### Computed values of mean nearest-neighbour distance and density for crystals that contain lutetium

Listed below are 11 crystals that contain lutetium with their mean nearest-neighbour distance and density. The values were calculated in VASP 6.6.1 at the PBEsol level. The mean atomic mass was taken from the formula and was not calculated.

| crystal | mean nearest-neighbour distance (Å) | mean atomic mass (u) | density (g/cm³) |
|---|---|---|---|
| LuGaO3 (Imm2) | 1.99 | 58.54 | 8.8 |
| Ba2LuTaO6 (Fm-3m) | 2.20 | 72.66 | 8.3 |
| Lu2BiAs (P4/nmm) | 2.75 | 158.46 | 9.2 |
| LuPd2Sb (Heusler) | 2.88 | 127.39 | 11.5 |
| LuSbO3 (R-3) | 2.09 | 68.95 | 7.9 |
| LuPtBi (P4_2/mmc) | 2.89 | 193.01 | 13.0 |
| LaLuB6C6 (R3m) | 1.66 | 32.20 | 5.6 |
| RbLuMg4Sb4 (P2/m) | 2.90 | 84.47 | 4.9 |
| Ba2LuSbO6 (Fm-3m) | 2.21 | 66.74 | 7.6 |
| LuNiBi (half-Heusler) | 2.73 | 147.55 | 11.7 |
| La2LuScO6 (Pm) | 2.13 | 59.37 | 6.2 |

Where the mean atomic mass was higher, the mean nearest-neighbour distance was usually larger too. The tendency did not hold for Lu2BiAs and RbLuMg4Sb4. Lu2BiAs had a mean atomic mass of 158.46 u and a mean nearest-neighbour distance of 2.75 Å, while RbLuMg4Sb4 had 84.47 u and 2.90 Å, so the higher mean atomic mass came with the smaller mean nearest-neighbour distance. The mean nearest-neighbour distance ranged from 1.66 Å for LaLuB6C6 to 2.90 Å for RbLuMg4Sb4.